The calculated Poisson's ratio and mean nearest-neighbour distance of a set of crystals that contain sulfur

Using SevenNet-l3i5 in SevenNet, we calculated the Poisson's ratio and mean nearest-neighbour distance of 14 crystals that contain sulfur, and the results are collected in the table below. Mean atomic masses come straight from the formulae rather than from the calculations. It is worth remembering that such calculations say nothing about whether every one of these crystals can be synthesised. Some are known only as predictions.

```
crystal	structure	Poisson's ratio	mean nearest-neighbour distance (Å)	mean atomic mass (u)
LiInS2	I4_1/amd	0.24	2.596	46.47
GaCuSeS	Cc	0.33	2.339	61.08
Ta9FeCoS6	P-6	0.38	2.461	113.86
CdCu2SiSe2S2	Fmm2	0.35	2.297	61.21
Pt4Se3S	Pm-3m	0.39	2.627	131.16
LaTaS2O2	R-3m	0.36	2.440	69.33
TaPb2BiS6	C2/m	0.39	2.572	99.67
Cd3CS	Pmmm	0.41	2.410	76.26
ZnCd5Se3S3	P3m1	0.36	2.568	80.04
NaSnS2	Imma	0.27	2.721	51.45
Na4SiGeSO5	Cm	0.30	1.929	25.39
Hf5S2N5	C2/m	0.30	2.239	85.55
Y3ScS4	Pm-3m	0.36	2.734	54.99
RbLaHf2S6	P4/mmm	0.31	2.673	77.37
```

On the whole, crystals with a higher Poisson's ratio also have a higher mean atomic mass, though the rule is not strict. One pair that breaks the pattern is Y3ScS4 and Hf5S2N5. Although Y3ScS4 has a higher Poisson's ratio (0.36, compared with 0.30 for Hf5S2N5), its mean atomic mass is lower (54.99 u, compared with 85.55 u). Another pair that goes against the trend is Cd3CS and Ta9FeCoS6. Although Cd3CS has a higher Poisson's ratio (0.41, against 0.38 for Ta9FeCoS6), its mean atomic mass is lower: 76.26 u as opposed to 113.86 u. For Poisson's ratio, Cd3CS sits at the upper end of the table with 0.41 and LiInS2 at the lower end with 0.24.